# Comparing crystals of space group Cm that contain lead by shear modulus, mean nearest-neighbour distance, bulk modulus and density

Here we look at 11 crystals of space group Cm that contain lead. For each one, the table gives the shear modulus, mean nearest-neighbour distance, bulk modulus and density as calculated with PET-OMat-S using UPET 0.3.1.

| crystal | shear modulus (GPa) | mean nearest-neighbour distance (Å) | bulk modulus (GPa) | density (g/cm³) |
|---|---|---|---|---|
| GePb6C | 8 | 2.600 | 31 | 8.939 |
| GeSnPb3 | 12 | 2.803 | 30 | 7.131 |
| Na2Au2GePb | 15 | 2.807 | 40 | 8.421 |
| Ge2PbTe2Se | 15 | 2.775 | 31 | 6.399 |
| CdCu2PbTeS3 | 18 | 2.422 | 53 | 5.641 |
| Si3Ge8Pb3 | 28 | 2.511 | 48 | 5.802 |
| Mg3SnPb2Se3S3 | 28 | 2.769 | 51 | 5.499 |
| Si5GePb2 | 29 | 2.485 | 58 | 5.147 |
| Si3Ge8Sn2Pb | 33 | 2.499 | 52 | 5.124 |
| Si4Ge6SnPb | 37 | 2.465 | 58 | 4.911 |
| GePb6C5 | 42 | 2.358 | 69 | 8.977 |

The highest shear modulus belongs to GePb6C5, at 42 GPa. At the other end sits GePb6C, whose shear modulus of 8 GPa is the lowest in the table. One trend stands out: when the bulk modulus is higher, the shear modulus is in most cases higher too. Looking closely, CdCu2PbTeS3 and Si3Ge8Pb3 do not fit the pattern. The bulk modulus is 53 GPa for CdCu2PbTeS3 and 48 GPa for Si3Ge8Pb3, while the shear modulus is 18 GPa for CdCu2PbTeS3 and 28 GPa for Si3Ge8Pb3, so the shear modulus of CdCu2PbTeS3 is lower. On average, the shear modulus is 32 GPa for the 4 crystals that contain silicon and 20 GPa for the remaining ones.